Films with (11-20) faces that contain antimony: surface energy and mean nearest-neighbour distance

The data set contains 10 films with (11-20) faces that contain antimony. For each, the surface energy and mean nearest-neighbour distance were calculated with PBEsol, using Quantum ESPRESSO.

<table>
<tr><th>crystal</th><th>crystal structure</th><th>film</th><th>surface energy (J/m²)</th><th>mean nearest-neighbour distance (Å)</th></tr>
<tr><td>GaInSbAs(11-20)</td><td>R3m</td><td>6.5 Å</td><td>0.571</td><td>2.5413</td></tr>
<tr><td>In2SbP(11-20)</td><td>P3m1</td><td>4.4 Å</td><td>0.374</td><td>2.5599</td></tr>
<tr><td>In5Sb2As3(11-20)</td><td>R3m</td><td>8.9 Å</td><td>0.442</td><td>2.6629</td></tr>
<tr><td>CaZrNi2Sb2(11-20)</td><td>R3m</td><td>4.3 Å</td><td>1.300</td><td>2.4818</td></tr>
<tr><td>Ga5Sb2As2P(11-20)</td><td>R3m</td><td>6.2 Å</td><td>0.616</td><td>2.4578</td></tr>
<tr><td>GaInSb2(11-20)</td><td>P3m1</td><td>8.9 Å</td><td>0.392</td><td>2.6799</td></tr>
<tr><td>AlIn2Sb3(11-20)</td><td>P3m1</td><td>6.8 Å</td><td>0.495</td><td>2.7381</td></tr>
<tr><td>AlGa4Sb5(11-20)</td><td>R3m</td><td>6.5 Å</td><td>0.585</td><td>2.6458</td></tr>
<tr><td>NiSb(11-20)</td><td>NiAs type</td><td>3.9 Å</td><td>0.930</td><td>2.4718</td></tr>
<tr><td>KSbO3(11-20)</td><td>R-3</td><td>8.1 Å</td><td>0.709</td><td>2.0912</td></tr>
</table>

In general, a larger mean nearest-neighbour distance is accompanied by a lower surface energy, with some exceptions. The tendency does not hold for AlIn2Sb3(11-20) and In2SbP(11-20). Although the mean nearest-neighbour distance of AlIn2Sb3(11-20) is larger (2.7381 Å compared with 2.5599 Å), its surface energy, 0.495 J/m², is higher than that of In2SbP(11-20), 0.374 J/m². A further exception concerns CaZrNi2Sb2(11-20) and Ga5Sb2As2P(11-20). CaZrNi2Sb2(11-20) has the larger mean nearest-neighbour distance (2.4818 Å against 2.4578 Å), yet its surface energy is higher (1.300 J/m² against 0.616 J/m²). The mean surface energy is 0.455 J/m² for the 5 crystals that contain indium and 0.828 J/m² for the rest of the table. CaZrNi2Sb2(11-20) and Ga5Sb2As2P(11-20) have nearly the same mean nearest-neighbour distance (2.4818 Å and 2.4578 Å) but clearly different values of the surface energy (1.300 J/m² and 0.616 J/m²).